Formation energy, transverse speed of sound and shear modulus of crystals of space group Amm2

For 11 crystals of space group Amm2, the formation energy, transverse speed of sound and shear modulus were computed at the MACE-MPA-0+D3(BJ) level with MACE. The results are collected in the table.

| crystal | formation energy (eV/atom) | transverse speed of sound (km/s) | shear modulus (GPa) |
|---|---|---|---|
| In4AsP3 | -0.176 | 2.297 | 26 |
| Mg3CdO4 | -2.363 | 2.761 | 29 |
| Ba2TiPbO6 | -2.603 | 2.791 | 55 |
| KScHf2O6 | -3.343 | 3.255 | 68 |
| HfTiAl4O10 | -3.298 | 4.354 | 91 |
| CaZn3O4 | -1.890 | 2.210 | 23 |
| HfTiPb2O6 | -2.649 | 2.349 | 49 |
| MgZn2CdO4 | -1.730 | 2.173 | 24 |
| Ba3HfTi2O9 | -3.417 | 3.562 | 85 |
| K2PtIBr3 | -1.303 | 1.302 | 7 |
| CsScHf2O6 | -3.271 | 2.896 | 61 |

The highest formation energy in the table is found for In4AsP3 (-0.176 eV/atom), the lowest for Ba3HfTi2O9 (-3.417 eV/atom). Crystals with a higher shear modulus tend to have a lower formation energy. This tendency is not followed by In4AsP3 and CaZn3O4. Although In4AsP3 has the higher shear modulus (26 GPa against 23 GPa), its formation energy is higher (-0.176 eV/atom against -1.890 eV/atom).